**Silver-doped crystals: substitution energy and distance to the site's neighbours**

The table lists substitution energy and distance to the site's neighbours for 12 silver-doped crystals, all calculated with SevenNet-l3i5 in SevenNet.

| crystal | crystal structure | defect | substitution energy (eV) | mean distance to neighbours (Å) |
|---|---|---|---|---|
| GeO2 | P4_2/mnm | Ag-doped, −2% biaxial strain in the (001) plane, cell of 24 atoms | 7.07 | 2.0351 |
| Mg3Zn5O8 | P3m1 | Ag-doped, cell of 48 atoms | 3.59 | 2.3026 |
| CoSi | CsCl type | Ag-doped, cell of 32 atoms | 3.56 | 2.6020 |
| ZnCd3SeS3 | Pm | Ag-doped, cell of 32 atoms | 1.69 | 2.6050 |
| LiCl | rock salt | Ag-doped, cell of 54 atoms | 3.02 | 2.7021 |
| Li3Au | Fm-3m | Ag-doped, cell of 32 atoms | 0.97 | 2.7518 |
| AlCuPt2 | P4/mmm | Ag-doped, cell of 32 atoms | 0.86 | 2.7557 |
| MgVAs2 | P6_3/mmc | Ag-doped, cell of 32 atoms | 0.86 | 2.7841 |
| PdSe2 | Pa-3 | Ag-doped, cell of 24 atoms | 0.53 | 2.7947 |
| Pd | fcc | Ag-doped, cell of 27 atoms | -0.16 | 2.8224 |
| ZnPd6Pb | P4/mmm | Ag-doped, cell of 32 atoms | 0.86 | 2.8503 |
| Zr2Au | I4/mmm | Ag-doped, cell of 27 atoms | 0.90 | 3.1168 |

Crystals with a larger distance to the site's neighbours tend to have a lower substitution energy, though not in every case. Compared with Ag-doped PdSe2, Ag-doped Zr2Au has a larger distance to the site's neighbours, 3.1168 Å against 2.7947 Å, and nevertheless a higher substitution energy, 0.90 eV against 0.53 eV. Looking down the distance to the site's neighbours column, the values run from 2.0351 Å for Ag-doped GeO2 to 3.1168 Å for Ag-doped Zr2Au. The defects are neutral, and their energies are for atoms exchanged with the pure elements.